Table: volume per atom, formation energy and density of states near the Fermi level for crystals of space group R3m

The following table gives the volume per atom, formation energy and density of states near the Fermi level of 19 crystals of space group R3m. Every value in it was calculated with PBEsol in VASP 6.6.1.

| crystal | volume per atom (Å³) | formation energy (eV/atom) | DOS within 0.2 eV of the Fermi level (states/eV per atom) |
|---|---|---|---|
| Ga3InBAs5 | 21.9 | -0.073 | 0.035 |
| B5As2N3 | 8.8 | -0.142 | 0.088 |
| AlAuSe2 | 24.9 | -0.327 | 0.160 |
| GaB4Sb2N3 | 11.7 | 0.341 | 0.210 |
| InBSb2 | 25.6 | 0.445 | 0.221 |
| Ta3Al2Si2C3 | 12.8 | -0.344 | 0.230 |
| NiCu4AgSn2 | 14.4 | 0.017 | 0.310 |
| TiTa2NbC4 | 10.7 | -0.747 | 0.313 |
| HfVWC2 | 11.8 | -0.479 | 0.320 |
| AlCdAuSe4 | 24.5 | -0.304 | 0.361 |
| In3Au2Sb | 23.9 | -0.179 | 0.370 |
| InCuO2 | 13.5 | -0.933 | 0.384 |
| Mn2NiCuSb2 | 17.2 | -0.014 | 0.393 |
| Al2Au2C3 | 13.2 | 0.829 | 0.410 |
| AlFeAs2S6 | 20.8 | -0.235 | 0.424 |
| TiWPC | 12.5 | -0.585 | 0.523 |
| NiCuTeSe | 17.1 | -0.111 | 0.611 |
| HfVSiN | 12.9 | -0.939 | 0.639 |
| CoNi2Ru | 11.2 | 0.220 | 1.345 |

I find the highest density of states near the Fermi level for CoNi2Ru, at 1.345 states/eV per atom, and the lowest for Ga3InBAs5, at 0.035 states/eV per atom. Here formation energy and density of states near the Fermi level do not follow each other in any obvious way. The mean density of states near the Fermi level is 0.665 states/eV per atom for the 4 crystals that contain nickel and 0.313 states/eV per atom for all others.